**Crystals of space group C2/m: effective electron mass and formation energy**

Below are effective electron mass and formation energy of 9 crystals of space group C2/m. We calculated them with VASP at the r2SCAN+rVV10 level.

```
crystal	electron mass (mₑ)	formation energy (eV/atom)
GeSnBi4Te8	0.14	-0.231
CoBiS3	0.24	-0.393
B2PN	0.28	-0.338
HfPtS4	0.40	-1.109
ZrPtS4	0.41	-1.082
TiPtS4	0.43	-0.972
GaBN2	0.46	-0.592
Cd3Bi2S2Cl8	0.79	-1.102
PdGeO3	1.31	-1.251
```

Of all entries, PdGeO3 has the largest effective electron mass, 1.31 mₑ. GeSnBi4Te8 has the smallest one, 0.14 mₑ. A larger effective electron mass mostly goes with a lower formation energy here. The tendency does not hold for GaBN2 compared with HfPtS4. GaBN2 has the larger effective electron mass, 0.46 mₑ against 0.40 mₑ. Its formation energy of -0.592 eV/atom is still higher than the -1.109 eV/atom of HfPtS4. The series TiPtS4 0.43 mₑ, ZrPtS4 0.41 mₑ, HfPtS4 0.40 mₑ changes one element down a group. The effective electron mass goes down with every step.